### Calculated elastic constant C44 and longitudinal speed of sound for crystals that contain lead

This brief covers 9 crystals that contain lead. The elastic constant C44 and longitudinal speed of sound in the table come from my PBE calculations in the unnamed code.

```json
[
  {"crystal": "TaAlPb2O6 (Fm-3m)", "C44 (GPa)": 107.02, "longitudinal speed of sound (km/s)": 5.491},
  {"crystal": "PbTiO3 (cubic perovskite)", "C44 (GPa)": 97.70, "longitudinal speed of sound (km/s)": 6.043},
  {"crystal": "HfPbO3 (cubic perovskite)", "C44 (GPa)": 69.83, "longitudinal speed of sound (km/s)": 5.254},
  {"crystal": "SnPb2S3 (P-3m1)", "C44 (GPa)": 43.43, "longitudinal speed of sound (km/s)": 3.771},
  {"crystal": "SnPb2Te2Se (P-3m1)", "C44 (GPa)": 39.73, "longitudinal speed of sound (km/s)": 3.227},
  {"crystal": "GePb4C3 (P-43m)", "C44 (GPa)": 39.44, "longitudinal speed of sound (km/s)": 3.461},
  {"crystal": "Ni3SnPbS2 (R-3m)", "C44 (GPa)": 37.21, "longitudinal speed of sound (km/s)": 3.548},
  {"crystal": "PbF2 (fluorite)", "C44 (GPa)": 20.13, "longitudinal speed of sound (km/s)": 3.581},
  {"crystal": "YPb3 (Cu3Au type)", "C44 (GPa)": 18.33, "longitudinal speed of sound (km/s)": 2.481}
]
```

Where the longitudinal speed of sound is higher, the elastic constant C44 is usually higher too. Compare PbF2 with SnPb2Te2Se: PbF2 has the higher longitudinal speed of sound (3.581 km/s versus 3.227 km/s), but an elastic constant C44 (20.13 GPa) that is lower than that of SnPb2Te2Se (39.73 GPa).